### Computed band gap, effective hole mass and lattice parameter b of crystals of space group Cmcm that contain iodine

The table below lists the band gap, effective hole mass and lattice parameter b of 9 crystals of space group Cmcm that contain iodine, calculated with r2SCAN in VASP 6.6.1.

```json
[
  {"crystal": "InI", "band gap (eV)": 1.5, "hole mass (mₑ)": 0.27, "b (Å)": 12.89},
  {"crystal": "TlGeI3", "band gap (eV)": 1.9, "hole mass (mₑ)": 0.44, "b (Å)": 14.80},
  {"crystal": "AgPbI3", "band gap (eV)": 1.9, "hole mass (mₑ)": 0.64, "b (Å)": 14.49},
  {"crystal": "InPbI3", "band gap (eV)": 2.2, "hole mass (mₑ)": 1.07, "b (Å)": 15.13},
  {"crystal": "TlCdI3", "band gap (eV)": 2.5, "hole mass (mₑ)": 0.89, "b (Å)": 14.88},
  {"crystal": "CsCu2I3", "band gap (eV)": 2.6, "hole mass (mₑ)": 1.55, "b (Å)": 13.91},
  {"crystal": "SrTlI3", "band gap (eV)": 3.8, "hole mass (mₑ)": 3.40, "b (Å)": 15.39},
  {"crystal": "CsCaI3", "band gap (eV)": 4.0, "hole mass (mₑ)": 1.03, "b (Å)": 15.90},
  {"crystal": "CsBaI3", "band gap (eV)": 4.1, "hole mass (mₑ)": 1.38, "b (Å)": 16.34}
]
```

In most cases, the crystals with the larger band gap also showed the larger lattice parameter b. Against the tendency, CsCu2I3 shows a larger band gap than TlGeI3 (2.6 eV vs. 1.9 eV), while its lattice parameter b is smaller (13.91 Å vs. 14.80 Å).